Listed below are 18 crystals of space group Cmmm with their electron–phonon coupling constant and electron mean free path at 300 K, as obtained from r2SCAN calculations in the unnamed plane-wave code.

```
crystal,electron–phonon coupling λ,electron mean free path at 300 K (nm)
Ta5Mo,0.80,4.0
Pt3Rh,0.65,3.9
V5Sn,0.63,2.3
Nb3Pd,0.61,4.8
Hf4CN3,0.59,7.0
PdPt3,0.54,5.3
V4C3,0.49,4.0
VW,0.47,7.9
Zr3NbC4,0.47,7.7
TaW,0.45,10.0
Al7Ag,0.42,15.1
Al7Cu,0.41,15.4
Al3CuRu2,0.35,14.4
Al4Ni3Ag,0.32,12.1
NbW,0.30,14.1
Cu3Rh,0.29,10.1
Cu3Ag,0.16,32.7
Al3Ni5,0.14,14.4
```

The electron–phonon coupling constant is largest for Ta5Mo (0.80) and smallest for Al3Ni5 (0.14). Crystals with a longer electron mean free path at 300 K tend to have a smaller electron–phonon coupling constant. An exception is Al7Ag: its electron mean free path at 300 K is longer than that of Cu3Rh (15.1 nm against 10.1 nm), but its electron–phonon coupling constant is larger (0.42 against 0.29). Likewise, Al7Cu has a longer electron mean free path at 300 K than NbW (15.4 nm and 14.1 nm), but a larger electron–phonon coupling constant (0.41 and 0.30). Mean electron–phonon coupling constant: 0.30 for the 4 crystals that contain copper, 0.49 for the rest.